Calculated maximum shift of a host atom and density of states near the Fermi level of point defects in crystals that contain hafnium

We calculated the maximum shift of a host atom and density of states near the Fermi level of 6 point defects in crystals that contain hafnium with PBEsol, using the unnamed code, and the results are collected in the following table.

| crystal | crystal structure | defect | max. shift of a host atom (Å) | DOS within 0.4 eV of the Fermi level (states/eV per atom) |
|---|---|---|---|---|
| ZrHfV4 | F-43m | Hf vacancy, cell of 23 atoms | 0.20 | 1.43 |
| HfN | NiAs type | Hf vacancy, cell of 35 atoms | 0.10 | 0.25 |
| Hf2Ti2C3N | R-3m | N vacancy, cell of 31 atoms | 0.09 | 0.25 |
| Hf3TiN4 | C2/m | N vacancy (site 4 of 5), cell of 47 atoms | 0.07 | 0.35 |
| ZrHfN2 | P-6m2 | Zr vacancy, cell of 47 atoms | 0.07 | 0.26 |
| HfMo2 | cubic Laves | H interstitial, cell of 25 atoms | 0.06 | 0.55 |

Within this set, the maximum shift of a host atom does not vary in any consistent way with the density of states near the Fermi level. The maximum shift of a host atom is largest for the Hf vacancy in ZrHfV4 (0.20 Å) and smallest for the H interstitial in HfMo2 (0.06 Å).